**Crystals that contain nickel: calculated density and volume per atom**

The density and volume per atom of 19 crystals that contain nickel were obtained from SevenNet-l3i5 calculations performed with SevenNet 0.13.0 and are collected in the table.

<table>
<tr><th>crystal</th><th>structure</th><th>density (g/cm³)</th><th>volume per atom (Å³)</th></tr>
<tr><td>Fe6Ni3Ir2Ru</td><td>Cmmm</td><td>11.18</td><td>12.34</td></tr>
<tr><td>CoNiPt6Si8</td><td>Cm</td><td>10.78</td><td>14.57</td></tr>
<tr><td>Ni2Cu3Pd4Sn3</td><td>P3m1</td><td>9.90</td><td>15.23</td></tr>
<tr><td>InNi2Ag3</td><td>P-6m2</td><td>9.31</td><td>16.52</td></tr>
<tr><td>NiBiO3</td><td>R-3c</td><td>9.22</td><td>11.37</td></tr>
<tr><td>NiMo2B2</td><td>Immm</td><td>8.67</td><td>10.42</td></tr>
<tr><td>CoNiTe2</td><td>P-3m1</td><td>8.60</td><td>17.99</td></tr>
<tr><td>Fe4Co3Ni</td><td>Pmm2</td><td>8.55</td><td>11.14</td></tr>
<tr><td>MnFe3CoNi3</td><td>Pmm2</td><td>8.48</td><td>11.19</td></tr>
<tr><td>NiPdSiGe</td><td>Pm</td><td>7.68</td><td>14.37</td></tr>
<tr><td>YNi4B</td><td>P6/mmm</td><td>7.45</td><td>12.43</td></tr>
<tr><td>Fe2CoNi3B6</td><td>Amm2</td><td>7.04</td><td>8.09</td></tr>
<tr><td>VCo2NiSi2</td><td>Pmn2_1</td><td>6.73</td><td>11.67</td></tr>
<tr><td>FeNi3Si4</td><td>R3</td><td>6.34</td><td>11.28</td></tr>
<tr><td>Sc2Ni2Sn</td><td>P4/mbm</td><td>6.33</td><td>17.12</td></tr>
<tr><td>Al6Ni5Pd</td><td>C2/m</td><td>6.22</td><td>12.50</td></tr>
<tr><td>Ni3Se2S</td><td>P3m1</td><td>5.97</td><td>16.98</td></tr>
<tr><td>Ni2AsPS2</td><td>P2_1</td><td>5.39</td><td>14.75</td></tr>
<tr><td>Al6Ni</td><td>R-3m</td><td>3.44</td><td>15.22</td></tr>
</table>

Within this table, the density shows no recognisable trend with the volume per atom. For the density, the mean atomic mass is divided by the volume per atom. When u and Å³ are used, a factor of 1.6605 yields the density in g/cm³.

Of all entries, Fe6Ni3Ir2Ru has the highest density and Al6Ni the lowest, with 11.18 g/cm³ and 3.44 g/cm³ respectively. The volume per atom of Fe6Ni3Ir2Ru, 12.34 Å³, is close to that of Al6Ni5Pd, 12.50 Å³. The density, however, is 11.18 g/cm³ for Fe6Ni3Ir2Ru and 6.22 g/cm³ for Al6Ni5Pd.